The table below gives the volume per atom and net spin moment per atom of 9 crystals that contain palladium, as calculated with PBE in VASP 6.6.1.

| crystal | structure | volume per atom (Å³) | net moment per atom (μB) |
|---|---|---|---|
| Sc4Ni3Pd6Rh3 | P-6m2 | 15.17 | 0.00 |
| FePdSb6 | C2/m | 25.16 | 0.00 |
| FePd3Sn2 | Pnma | 17.15 | 0.00 |
| Al5Co2Pd11 | C2/m | 14.39 | 0.16 |
| Y6Fe4Pd13 | Im-3m | 18.66 | 0.58 |
| V5Pd9As7 | Amm2 | 15.68 | 0.33 |
| Ti5Cr2Pd21 | P-3m1 | 15.07 | 0.20 |
| TiMn2Pd3 | P31m | 15.12 | 0.78 |
| Ti2Ni3Pd3 | P6_3/mmc | 13.52 | 0.00 |

No clear relation between the net spin moment per atom and the volume per atom can be discerned in this table. As a rule, PBE gives slightly larger volumes than are measured, and therefore slightly lower densities.